The following maximum atomic spin moments of 13 crystals of space group C2/m come from calculations I ran in GPAW with LDA. The crystal structures were relaxed beforehand with rev-vdW-DF2. The mean atomic mass is not a calculated result but follows directly from the formula.

| crystal | mean atomic mass (u) | max. spin moment of an atom (μB) |
|---|---|---|
| CrPS4 | 35 | 2.597 |
| VMnS3 | 40 | 3.601 |
| MnCdCl4 | 52 | 4.299 |
| MnSbS3 | 55 | 2.358 |
| MoSn2S6 | 58 | 0.000 |
| CrPSe4 | 66 | 2.619 |
| ScMnSe3 | 67 | 3.340 |
| MnBiS3 | 72 | 2.425 |
| MnAsSe3 | 73 | 2.514 |
| MnSbSe3 | 83 | 2.594 |
| MoSn2Se6 | 90 | 0.000 |
| MnI2 | 103 | 4.165 |
| MnBiTe3 | 129 | 2.753 |

Mean maximum atomic spin moment: 3.117 μB for the 9 crystals that contain manganese, 1.304 μB for the rest. The mean atomic mass and the maximum atomic spin moment do not follow each other in any clear way here.